# Computed maximum atomic spin moment and maximum gap near the Fermi level for point defects in crystals that contain silicon

For 7 point defects in crystals that contain silicon, the table gives the maximum atomic spin moment and maximum gap near the Fermi level as obtained from LDA calculations carried out with Quantum ESPRESSO 7.5. These calculations start from structures relaxed with PBE, not with the method used for the properties themselves.

```
crystal	crystal structure	defect	max. spin moment of an atom (μB)	max. gap near the Fermi level (eV)
ZrSiC2	R3m	Si vacancy, cell of 27 atoms	0.00	0.80
SiC	P6_3mc	Si vacancy (site 1 of 2), cell of 31 atoms	0.03	0.81
Si3N4	I-43d	N vacancy, cell of 27 atoms	0.04	1.89
SiO2	P6_322	B-doped, cell of 36 atoms	0.16	5.05
LiSi2N3	Cmc2_1	Sb-doped, cell of 36 atoms	0.23	1.94
Si2GeN4	Pm	12.5% C	0.36	2.23
SiGeN2O	Cm	Si vacancy, cell of 29 atoms	0.59	2.31
```

If the crystals are compared in pairs, the one with the larger maximum atomic spin moment mostly has the larger maximum gap near the Fermi level too. Si2GeN4 with 12.5% C and B-doped SiO2 show that the rule can fail. The maximum atomic spin moment is larger for Si2GeN4 with 12.5% C (0.36 μB) than for B-doped SiO2 (0.16 μB), whereas the maximum gap near the Fermi level is smaller for Si2GeN4 with 12.5% C (2.23 eV) than for B-doped SiO2 (5.05 eV). The maximum gap near the Fermi level ranges from 0.80 eV for the Si vacancy in ZrSiC2 to 5.05 eV for B-doped SiO2.